**Crystals that contain vanadium: density, density of states near the Fermi level and mean nearest-neighbour distance**

The following table gathers calculated density, density of states near the Fermi level and mean nearest-neighbour distance for 15 crystals that contain vanadium. The calculations were performed in CP2K 2026.2 at the rev-vdW-DF2 level.

| crystal | density (g/cm³) | DOS within 0.2 eV of the Fermi level (states/eV per atom) | mean nearest-neighbour distance (Å) |
|---|---|---|---|
| VC (rock salt) | 5.84 | 0.570 | 2.0761 |
| TiVCN (R3m) | 5.61 | 0.423 | 2.0829 |
| VAlB (Cmcm) | 4.50 | 0.635 | 2.0938 |
| Zr2VWN4 (Cm) | 8.96 | 0.419 | 2.1641 |
| Hf2V2WC5 (R-3m) | 11.08 | 0.326 | 2.1691 |
| TiTaVB3 (Imm2) | 7.79 | 0.285 | 2.1983 |
| HfNb2VC4 (R3m) | 8.76 | 0.414 | 2.2049 |
| Ba2VBiN4 (P4mm) | 6.67 | 0.160 | 2.2323 |
| VPtSiGe (Pm) | 9.33 | 0.634 | 2.4859 |
| V2SiGe (Pmmm) | 6.10 | 0.740 | 2.5076 |
| VPbS2 (P6_3/mmc) | 6.51 | 0.398 | 2.5210 |
| V2TeI2O (P4mm) | 5.95 | 0.957 | 2.5377 |
| Hf2VWSi4 (Pmmm) | 9.37 | 0.680 | 2.5619 |
| VW2Si6 (Immm) | 8.07 | 0.306 | 2.5798 |
| VPt2 (Immm) | 16.79 | 0.699 | 2.6964 |

The density of states near the Fermi level does not appear to follow the mean nearest-neighbour distance in any consistent way here. Those crystals that contain nitrogen, 3 in number, average 0.334 states/eV per atom in density of states near the Fermi level, whereas the rest average 0.554 states/eV per atom. Of the crystals in the table, V2TeI2O has the highest density of states near the Fermi level, at 0.957 states/eV per atom, and Ba2VBiN4 the lowest, at 0.160 states/eV per atom.